Crystals of space group P-62m: calculated volume per atom, c-axis product of resistivity and mean free path, formation energy and Drude plasma energy

For 7 crystals of space group P-62m, the volume per atom, c-axis product of resistivity and mean free path, formation energy and Drude plasma energy given below were calculated with r2SCAN using the unnamed plane-wave code.

```
crystal,volume per atom (Å³),c-axis product of resistivity and mean free path (×10⁻¹⁶ Ω m²),formation energy (eV/atom),Drude plasma energy (eV)
ScHf5,22.54,18.83,-0.0124,3.41
TaAs,19.89,36.09,-0.0176,2.44
ScTa5,19.16,8.71,0.3021,3.26
AlAu5,17.02,8.29,-0.1370,7.63
AlCu5,11.84,6.92,-0.1362,8.02
Ta2WN3,11.20,8.95,-0.9982,4.42
AlAg5,16.85,9.14,-0.0284,7.60
```

- Among these crystals, TaAs has the lowest Drude plasma energy, 2.44 eV, while that of AlCu5 is highest, 8.02 eV.
- Crystals with a higher Drude plasma energy mostly have a smaller c-axis product of resistivity and mean free path.
- For AlAg5 and ScTa5, the Drude plasma energy is 7.60 eV and 3.26 eV, and the c-axis product of resistivity and mean free path is 9.14 ×10⁻¹⁶ Ω m² and 8.71 ×10⁻¹⁶ Ω m². Here the crystal with the higher Drude plasma energy has the larger c-axis product of resistivity and mean free path, against the tendency.
- Of the crystals listed, 3 contain aluminium. Their mean Drude plasma energy is 7.75 eV, compared with 3.38 eV for the others.